### Calculated densities of states near the Fermi level of crystals that contain indium

For this part of the work we calculated the densities of states near the Fermi level of 18 crystals that contain indium, using LDA as implemented in FLEUR, and the results are collected in the table below. All calculations start from structures that had previously been relaxed with PBEsol. No calculation stands behind the mean atomic mass, which we obtained from the formula of each crystal.

| crystal | structure | mean atomic mass (u) | DOS within 0.2 eV of the Fermi level (states/eV per atom) |
|---|---|---|---|
| InNi3N | Pm-3m | 61.0 | 0.400 |
| InNi2Cu | Amm2 | 73.9 | 0.463 |
| GaIn2Se3 | P-3m1 | 89.4 | 0.390 |
| In2BiF | P4/nmm | 114.4 | 0.255 |
| In3Ag2 | P-3m1 | 112.0 | 0.394 |
| In2AsF | P4/nmm | 80.9 | 0.326 |
| InSe | wurtzite | 96.9 | 0.401 |
| InAg3 | Cu3Au type | 109.6 | 0.292 |
| Ga2InBi2P | I-4m2 | 117.2 | 0.167 |
| In5Te3S2 | I4/mmm | 102.1 | 0.401 |
| In2CuAu | P3m1 | 122.5 | 0.401 |
| InAu3 | Pmmn | 176.4 | 0.307 |
| InN | WC type | 64.4 | 0.191 |
| In2O | Pn-3m | 81.9 | 0.525 |
| BaInP | P6_3/mmc | 94.4 | 0.479 |
| InNi | P6/mmm | 86.8 | 0.518 |
| MgInAg2 | Heusler | 88.7 | 0.210 |
| LaIn3 | Cu3Au type | 120.8 | 0.497 |

Knowing the mean atomic mass of a crystal in this table tells us little about its density of states near the Fermi level. The density of states near the Fermi level of GaIn2Se3 and of MgInAg2 differs clearly (0.390 states/eV per atom and 0.210 states/eV per atom) even though their mean atomic mass is nearly identical (89.4 u and 88.7 u). For the rest of the table the mean density of states near the Fermi level is 0.349 states/eV per atom, whereas for the 3 crystals that contain nickel it is 0.460 states/eV per atom. Of all the entries, In2O shows the highest density of states near the Fermi level, namely 0.525 states/eV per atom, and Ga2InBi2P the lowest, namely 0.167 states/eV per atom.